### Calculated Fermi velocity and density of states near the Fermi level of crystals of space group R3m

GPAW calculations at the PBEsol level were carried out for 7 crystals of space group R3m, and the resulting Fermi velocity and density of states near the Fermi level are tabulated below. Structural relaxation was carried out in advance with PBE+D3(BJ). Unlike the other values, the mean atomic mass follows from the chemical formula.

| crystal | mean Fermi velocity (×10⁵ m/s) | DOS within 0.2 eV of the Fermi level (states/eV per atom) | mean atomic mass (u) |
|---|---|---|---|
| TaTeS | 2.22 | 0.967 | 113.5 |
| TaSe2 | 2.77 | 0.788 | 113.0 |
| NbSe2 | 2.64 | 0.865 | 83.6 |
| Ni2TeS | 5.10 | 0.586 | 69.3 |
| ReTeS | 3.24 | 0.742 | 115.3 |
| PtTeS | 3.36 | 0.619 | 118.2 |
| NbS2 | 2.56 | 0.851 | 52.3 |

Where the density of states near the Fermi level is higher, the Fermi velocity is, as a rule, lower. Against this trend, the Fermi velocity of NbSe2 (2.64 ×10⁵ m/s) is higher than that of NbS2 (2.56 ×10⁵ m/s), even though the density of states near the Fermi level of NbSe2 (0.865 states/eV per atom) is higher than that of NbS2 (0.851 states/eV per atom). Of all entries, the Fermi velocity is highest for Ni2TeS (5.10 ×10⁵ m/s) and lowest for TaTeS (2.22 ×10⁵ m/s). When the 4 crystals that contain tellurium are taken separately, their mean Fermi velocity is 3.48 ×10⁵ m/s, against 2.66 ×10⁵ m/s for all others.